### Computed density, formation energy and mean nearest-neighbour distance of crystals that contain tellurium

Calculated density, formation energy and mean nearest-neighbour distance of 11 crystals that contain tellurium are collected in the table. All values were obtained with PET-OMat-S in UPET.

```
crystal       structure  density (g/cm³)  formation energy (eV/atom)  mean nearest-neighbour distance (Å)
GaAgTeSe           P4mm             6.78                      0.0551                               2.8913
Ge2Sb2Te3S2          Cm             5.08                     -0.0838                               2.6254
Pd2TeS3            P2_1             6.34                     -0.1461                               2.4392
ZnSnTe2          P6_3mc             4.90                     -0.2659                               2.7789
MnZnCdTe3          Imm2             5.25                     -0.3465                               2.7370
InAgTeS      I2_12_12_1             5.33                     -0.3470                               2.6300
Sn4Te2SeS          C2/m             5.93                     -0.3522                               3.0274
MgZnHg3Te5         Imm2             6.34                     -0.3547                               2.8079
Zn3HgTe3S          P3m1             5.83                     -0.3965                               2.5927
Sc5GeTe4           I4/m             5.39                     -1.1044                               2.7817
Sc2Te2Se          P-6m2             4.56                     -1.2024                               2.8049
```

GaAgTeSe has the highest formation energy in the table, and Sc2Te2Se has the lowest formation energy. In this table, the formation energy and the density vary largely independently of each other.